Minimum direct gaps of crystals that contain magnesium from calculation

Calculations with PBE+D3(BJ) in CP2K 2026.2 supplied the minimum direct gaps shown here for 12 crystals that contain magnesium. Prior to these calculations, PBE was used to relax the structures. Unlike the other columns, the mean atomic mass comes directly from the formula, not from calculation.

```
crystal            minimum direct gap (eV)  mean atomic mass (u)
MgZn4O5 (R3m)                        0.912                    37
Na6MgO4 (P6_3mc)                     1.989                    21
Mg4SiGe2SnN8 (P1)                    2.590                    31
MgZn4S5 (R3m)                        2.107                    45
MgZn3O4 (R-3m)                       1.421                    36
Mg3Zn2O5 (Immm)                      2.774                    28
MgSiO3 (R-3)                         5.864                    20
Mg6ZnO7 (R-3m)                       3.225                    23
Mg6ZnSnSe8 (C2/m)                    1.402                    60
Mg4CdSe5 (I-4m2)                     1.862                    60
MgSiO3 (C2/m)                        4.656                    20
Mg3SeS2 (P3m1)                       2.460                    36
```

Among all entries, MgSiO3 (R-3) shows the largest minimum direct gap (5.864 eV) and MgZn4O5 the smallest (0.912 eV). Across the table, mean atomic mass mostly falls as minimum direct gap increases, so a larger minimum direct gap tends to mean a lower mean atomic mass. Mg4SiGe2SnN8 and Na6MgO4 run against this tendency: Mg4SiGe2SnN8 has the larger minimum direct gap of the two (2.590 eV against 1.989 eV), yet its mean atomic mass is higher (31 u against 21 u). MgZn3O4 and Mg6ZnSnSe8 have nearly the same minimum direct gap (1.421 eV and 1.402 eV) but clearly different mean atomic mass: 36 u against 60 u.